Computed defect formation energy, density of states near the Fermi level and outward shift of the neighbours for point defects in crystals that contain aluminium

Calculated with LDA in the unnamed plane-wave code, the defect formation energy, density of states near the Fermi level and outward shift of the neighbours of 6 point defects in crystals that contain aluminium are collected in the table below.

| crystal | crystal structure | defect | defect formation energy (eV) | DOS within 0.4 eV of the Fermi level (states/eV per atom) | mean outward shift of neighbours (Å) |
|---|---|---|---|---|---|
| TiTaAl2 | C2/m | Ta-on-Al antisite (next to 4 Al, 4 Ta and 4 Ti), cell of 36 atoms | 0.85 | 0.61 | -0.005 |
| Al2Ga4PN5 | P3m1 | N vacancy (site 3 of 5), cell of 35 atoms | 3.34 | 0.12 | -0.175 |
| MgSc4Al2Cd | R-3m | Sc-on-Cd antisite, cell of 32 atoms | 1.09 | 0.85 | 0.039 |
| Ti5Al2C3 | R-3m | Al-on-Ti antisite (site 3 of 3), cell of 40 atoms | 1.78 | 0.35 | 0.030 |
| Al3GaIn2As6 | C2/m | Al vacancy (site 2 of 2), cell of 35 atoms | 1.40 | 0.30 | -0.104 |
| AlGaBiAs | R3m | Ga-on-As antisite, cell of 28 atoms | 1.12 | 0.21 | -0.061 |

The outward shift of the neighbours and the density of states near the Fermi level tend to rise together: crystals with a larger outward shift of the neighbours mostly show a higher density of states near the Fermi level. With an outward shift of the neighbours of 0.030 Å, the Al-on-Ti antisite in Ti5Al2C3 exceeds the Ta-on-Al antisite in TiTaAl2 (-0.005 Å) in this respect, yet the density of states near the Fermi level of the Al-on-Ti antisite in Ti5Al2C3, 0.35 states/eV per atom, is lower than that of the Ta-on-Al antisite in TiTaAl2, 0.61 states/eV per atom. The largest outward shift of the neighbours in the table belongs to the Sc-on-Cd antisite in MgSc4Al2Cd (0.039 Å), the smallest to the N vacancy in Al2Ga4PN5 (-0.175 Å). For the defects, which are neutral, the energies assume that atoms are exchanged with the pure elements.